Using GPAW 26.7.0 with SCAN, I obtained density of states near the Fermi level, formation energy and lattice parameter a for 10 crystals of the CsCl type. These are listed in the table.

```
crystal  DOS within 0.2 eV of the Fermi level (states/eV per atom)  formation energy (eV/atom)  a (Å)
TiRu                                                           0.2                      -0.942   3.06
MnRh                                                           0.8                      -0.407   3.02
GaRu                                                           0.8                      -0.346   2.99
FePt                                                           1.0                      -0.291   3.03
FePd                                                           1.0                      -0.101   3.03
FeNi                                                           1.3                      -0.015   2.84
WMo                                                            0.4                      -0.009   3.15
PtBi                                                           0.4                       0.079   3.47
ZrHf                                                           1.7                       0.141   3.53
SiPb                                                           0.6                       0.717   3.59
```

The largest lattice parameter a in the table belongs to SiPb (3.59 Å), the smallest to FeNi (2.84 Å). In most cases I see a larger lattice parameter a go along with a higher formation energy.

This does not hold for FeNi and TiRu. Although FeNi has the higher formation energy (-0.015 eV/atom against -0.942 eV/atom), its lattice parameter a of 2.84 Å is smaller than that of TiRu, 3.06 Å. The mean lattice parameter a is 2.97 Å for the 3 crystals that contain iron and 3.26 Å for those that do not.